### Values of maximum atomic spin moment, degree of spin polarisation near the Fermi level and density of states near the Fermi level calculated for crystals that contain cobalt

Listed below are the maximum atomic spin moment, degree of spin polarisation near the Fermi level and density of states near the Fermi level of 8 crystals that contain cobalt, as calculated with r2SCAN using the unnamed code. Unlike the other columns, the mean atomic mass is not obtained from the calculations but from the formula of each crystal.

```
crystal             max. spin moment of an atom (μB)  degree of spin polarisation (%)  DOS within 0.2 eV of the Fermi level (states/eV per atom)  mean atomic mass (u)
LiTiCo6C2 (P4/mmm)                               1.6                             11.4                                                       0.44                    43
Fe2CoPt5 (I4/mmm)                                3.5                             20.0                                                       0.48                   143
CoAgSn (I4/mmm)                                  1.5                             24.5                                                       0.41                    95
Al2CoPt (Heusler)                                1.3                             40.5                                                       0.19                    77
Co9Mo (P-6m2)                                    1.9                             54.5                                                       0.84                    63
Fe7Co (Cmmm)                                     2.8                             59.9                                                       0.63                    56
HfAl3Co4 (Im-3m)                                 0.5                             66.8                                                       0.37                    62
FeCo4Ni4 (I4/mmm)                                3.0                             72.0                                                       0.97                    58
```

The maximum atomic spin moments and densities of states near the Fermi level in the table are broadly correlated: crystals with a larger maximum atomic spin moment mostly show a higher density of states near the Fermi level. An exception to this trend is Fe2CoPt5: its maximum atomic spin moment is larger than that of Co9Mo (3.5 μB vs 1.9 μB), yet its density of states near the Fermi level is lower (0.48 states/eV per atom vs 0.84 states/eV per atom). Averaged over the 3 crystals that contain iron, the density of states near the Fermi level is 0.69 states/eV per atom. For the other crystals, the average is 0.45 states/eV per atom.